## Results for crystals that contain oxygen: band gaps

For 16 crystals that contain oxygen, the band gaps were computed with VASP using mBJ. The values are collected in the table below. Before these calculations, all structures were relaxed with PBE. Unlike the other columns, the mean atomic mass requires no calculation, since it is fixed by the formula.

<table>
<tr><th>crystal</th><th>mean atomic mass (u)</th><th>band gap (eV)</th></tr>
<tr><td>HfO2 (P2_1/c)</td><td>70</td><td>5.61</td></tr>
<tr><td>LiTaO3 (C2/c)</td><td>47</td><td>5.56</td></tr>
<tr><td>Zr2HfSiO8 (I-4)</td><td>43</td><td>5.11</td></tr>
<tr><td>SrZrO3 (I4/mcm)</td><td>45</td><td>4.56</td></tr>
<tr><td>TaNbAl2O8 (Cm)</td><td>38</td><td>4.37</td></tr>
<tr><td>LaLuMgO4 (I4mm)</td><td>57</td><td>4.32</td></tr>
<tr><td>Y2GaInO6 (P-6m2)</td><td>46</td><td>4.01</td></tr>
<tr><td>TiCd2GeO6 (R3)</td><td>44</td><td>3.87</td></tr>
<tr><td>NaNbO3 (R3m)</td><td>33</td><td>3.21</td></tr>
<tr><td>MgZn3O4 (Pm)</td><td>36</td><td>3.04</td></tr>
<tr><td>SnO2 (I4_1/amd)</td><td>50</td><td>2.85</td></tr>
<tr><td>SrCaTi2O6 (P4/mmm)</td><td>32</td><td>2.81</td></tr>
<tr><td>MgAl4SnO8 (F-43m)</td><td>27</td><td>2.50</td></tr>
<tr><td>ScPb2BiO6 (Fm-3m)</td><td>76</td><td>2.47</td></tr>
<tr><td>AlInO3 (I4/mcm)</td><td>38</td><td>2.33</td></tr>
<tr><td>SrSn2PbO6 (Pmm2)</td><td>63</td><td>2.28</td></tr>
</table>

The band gap ranges from 2.28 eV for SrSn2PbO6 to 5.61 eV for HfO2. No clear relation between mean atomic mass and band gap emerges from this table.